Calculations with HISS in the unnamed plane-wave code have given us the change in volume per atom and density of states near the Fermi level of 9 zinc-doped crystals, which are set out in the table below.

```
crystal,crystal structure,defect,change in volume (%),DOS within 0.4 eV of the Fermi level (states/eV per atom)
Nb,bcc,"Zn-doped, cell of 32 atoms",-0.7,1.0
MnAl2Si,P6_3/mmc,"Zn-doped, cell of 32 atoms",0.1,0.3
AlCo,CsCl type,"Zn-doped, cell of 32 atoms",0.2,0.1
AlGa8Ni6,R-3,"Zn-doped, cell of 30 atoms",0.1,0.2
Ti10Ga6C,P-31m,"Zn-doped, cell of 51 atoms",0.1,0.6
La4InTe3,I4/mmm,"Zn-doped, cell of 32 atoms",-0.8,0.4
AlCuPt2,P4/mmm,"Zn-doped, cell of 32 atoms",0.1,0.2
Ti,hcp,"Zn-doped, cell of 36 atoms",-0.5,0.6
TiAlCu2,Heusler,"Zn-doped, cell of 32 atoms",-0.2,0.3
```

Of all the entries, Zn-doped AlCo shows the largest change in volume per atom, namely 0.2 %, and Zn-doped La4InTe3 the smallest, namely -0.8 %. As the density of states near the Fermi level becomes higher, the change in volume per atom generally becomes smaller, though a few crystals may depart from this pattern. This tendency does not hold everywhere. Zn-doped Ti10Ga6C has a higher density of states near the Fermi level than Zn-doped TiAlCu2 (0.6 states/eV per atom against 0.3 states/eV per atom), yet its change in volume per atom of 0.1 % is larger than the -0.2 % of Zn-doped TiAlCu2. Taking the mean change in volume per atom separately, we obtain 0.1 % for the 5 crystals that contain aluminium and -0.5 % for all others.